**The band gap and effective hole mass of crystals of three elements from calculation**

This table covers 6 crystals of three elements. For each of them it gives the band gap and effective hole mass. The values come from AM05 calculations run in SIESTA. Structures were not relaxed in this step. They had been relaxed beforehand with LDA.

```
crystal  structure  band gap (eV)  hole mass (mₑ)
MgSiN2      Pna2_1           4.38             1.4
MgSiP2      Pna2_1           1.78             0.5
Li2MnO3       C2/m           1.69             3.4
MgSiAs2     Pna2_1           1.54             0.3
Al3As2P       P3m1           1.27             0.3
Ga3As2P       P3m1           1.07             0.2
```

Li2MnO3 has the largest effective hole mass of the table, 3.4 mₑ. Ga3As2P has the smallest, 0.2 mₑ. In most pairs of crystals, the one with the larger band gap also has the larger effective hole mass. Compare MgSiN2 with Li2MnO3. MgSiN2 has the larger band gap of the two, 4.38 eV against 1.69 eV. Its effective hole mass is still smaller, 1.4 mₑ against 3.4 mₑ. This pair is an exception. The series MgSiN2 1.4 mₑ, MgSiP2 0.5 mₑ, MgSiAs2 0.3 mₑ differs in one element only. That element moves down its group, and the effective hole mass drops with each step. Split the table into the 3 crystals that contain arsenic and the others. The mean effective hole mass is 0.3 mₑ in the first group. It is 1.8 mₑ in the second.